# Comparison of crystals of space group P3m1 by mean nearest-neighbour distance and density

Below are the mean nearest-neighbour distance and density of 9 crystals of space group P3m1, obtained from Stillinger-Weber calculations in LAMMPS. Unlike the other columns, the mean atomic mass comes from the formula, not from the calculations.

| crystal | mean nearest-neighbour distance (Å) | mean atomic mass (u) | density (g/cm³) |
|---|---|---|---|
| Zn2HgTeSe2 | 2.507 | 103 | 6.51 |
| Cd5HgSeS5 | 2.533 | 83 | 5.47 |
| HgCdSe2 | 2.623 | 118 | 7.00 |
| ZnCd2TeSe2 | 2.571 | 96 | 5.70 |
| ZnCd5Se6 | 2.571 | 92 | 5.69 |
| Zn2Cd2Te2SeS | 2.510 | 90 | 5.49 |
| Zn3Se2S | 2.403 | 64 | 4.89 |
| Zn2TeSe | 2.510 | 84 | 5.46 |
| ZnSe | 2.454 | 72 | 5.26 |

HgCdSe2 has the highest density in the table, at 7.00 g/cm³, and Zn3Se2S the lowest, at 4.89 g/cm³. Ordered by density, the crystals fall roughly into the same order of mean atomic mass. The trend does not hold for Cd5HgSeS5 relative to Zn2TeSe. The density is higher for Cd5HgSeS5 (5.47 g/cm³) than for Zn2TeSe (5.46 g/cm³), while the mean atomic mass is lower for Cd5HgSeS5 (83 u) than for Zn2TeSe (84 u).